# Comparing band gaps across crystals of space group I4mm

Here we look at 6 crystals of space group I4mm. Their band gaps were calculated with LDA, using ABINIT 10.8.3, and are given in the table. All crystal structures come from an earlier relaxation with PBE. Only the mean atomic mass is not a calculated result here. It follows from the formula alone.

```
crystal	band gap (eV)	mean atomic mass (u)
NbWMoSi6	0.00	60.1
TiCoNiSi6	0.00	37.1
Sr2CaTi2O7	1.79	35.3
Sr2CaHf2O7	3.49	57.0
BaSrTi2O6	1.77	41.7
YScInN3	0.59	48.5
```

For these crystals, the mean atomic mass does not follow the band gap in any obvious way.

The band gaps here come from LDA, which usually gives values smaller than measured ones.